The table lists the formation energy, lattice parameter b and volume per atom of 11 crystals of space group Fdd2 that contain antimony, calculated with PBE in VASP.

| crystal | formation energy (eV/atom) | b (Å) | volume per atom (Å³) |
|---|---|---|---|
| La3Mn3Sb4 | -0.513 | 14.295 | 25.5 |
| Nd3Mn3Sb4 | -0.438 | 14.184 | 24.8 |
| Ca3Fe3Sb4 | -0.268 | 14.001 | 23.9 |
| WSb2 | 0.365 | 14.088 | 23.6 |
| Er3Mn3Sb4 | -0.372 | 13.923 | 23.2 |
| Tm3Mn3Sb4 | -0.360 | 13.897 | 23.1 |
| Y3Fe3Sb4 | -0.458 | 13.667 | 22.3 |
| CoCuSb4 | -0.046 | 12.894 | 22.1 |
| CrCoSb4 | -0.033 | 13.347 | 21.7 |
| FeCoSb4 | -0.104 | 12.983 | 20.4 |
| TiGaSb | -0.342 | 9.309 | 18.8 |

As a tendency, the lattice parameter b increases with the volume per atom, so crystals with a larger volume per atom mostly show a larger lattice parameter b. An exception is Ca3Fe3Sb4, whose volume per atom of 23.9 Å³ is larger than that of WSb2 (23.6 Å³), while its lattice parameter b, 14.001 Å, is smaller than that of WSb2, 14.088 Å. The lattice parameter b of La3Mn3Sb4, 14.295 Å, is the largest value in the table, and that of TiGaSb, 9.309 Å, is the smallest. Compared with measurements, PBE usually gives slightly larger volumes and therefore slightly lower densities.